This table gathers calculated electron affinity and ionisation energy for 9 sheets that contain selenium. The calculations were done in GPAW 26.7.0 with HSE06@PBE. All structures used here had first been relaxed with PBE+D3(BJ).

| crystal | form | electron affinity (eV) | ionisation energy (eV) |
|---|---|---|---|
| W2TeSe3 | 2 layers | 3.127 | 4.624 |
| MoTeSe | single layer | 3.347 | 5.083 |
| Ga3Te2Se | 2 layers | 3.471 | 5.354 |
| Ga2TeSe | 4 layers | 3.757 | 5.047 |
| MoSe2 | 4 layers | 3.760 | 5.057 |
| Bi2TeSe2 | parallel, Se over Bi | 4.492 | 5.805 |
| BiSbTeSe2 | 2 layers | 4.522 | 5.464 |
| In2Sb2Te3Se3 | 2 layers | 4.775 | 5.502 |
| Zr3HfSe8 | 2 layers | 4.811 | 5.915 |

Zr3HfSe8 has the largest electron affinity here, 4.811 eV, while W2TeSe3 has the smallest electron affinity, 3.127 eV. As a rule of thumb for this table, the ionisation energy is higher in crystals whose electron affinity is larger. The tendency does not hold everywhere. Compare Ga2TeSe and MoTeSe: the electron affinity is 3.757 eV for Ga2TeSe and 3.347 eV for MoTeSe, while the ionisation energy is 5.047 eV for Ga2TeSe and 5.083 eV for MoTeSe, so the ionisation energy of Ga2TeSe is lower. Likewise, MoSe2 has a larger electron affinity than Ga3Te2Se (3.760 eV and 3.471 eV, respectively), while its ionisation energy is lower (5.057 eV against 5.354 eV).